Calculated band gap and formation energy for crystals of space group R-3m that contain oxygen

For 8 crystals of space group R-3m that contain oxygen we now have band gap and formation energy, calculated at the PBEsol level in GPAW 26.7.0. They are all in the table.

```json
[
  {"crystal": "Ba3P2O8", "band gap (eV)": 5.23, "formation energy (eV/atom)": -2.92},
  {"crystal": "NaCu3O2", "band gap (eV)": 1.28, "formation energy (eV/atom)": -0.59},
  {"crystal": "LuOF", "band gap (eV)": 3.49, "formation energy (eV/atom)": -3.61},
  {"crystal": "NaSbO2", "band gap (eV)": 0.16, "formation energy (eV/atom)": -1.24},
  {"crystal": "BaMnO3", "band gap (eV)": 0.16, "formation energy (eV/atom)": -2.30},
  {"crystal": "CaMgO2", "band gap (eV)": 4.37, "formation energy (eV/atom)": -2.82},
  {"crystal": "Sn2SeO3", "band gap (eV)": 1.60, "formation energy (eV/atom)": -1.25},
  {"crystal": "MgNi4O8", "band gap (eV)": 0.00, "formation energy (eV/atom)": -1.08}
]
```

The band gap of Ba3P2O8 is largest in the table at 5.23 eV, while that of MgNi4O8 is smallest at 0.00 eV. Band gap and formation energy tend to move in opposite directions here: where the band gap is larger, the formation energy is mostly lower. Compare NaCu3O2 with NaSbO2: band gap is 1.28 eV and 0.16 eV, formation energy is -0.59 eV/atom and -1.24 eV/atom. So NaCu3O2 has the larger band gap but the higher formation energy.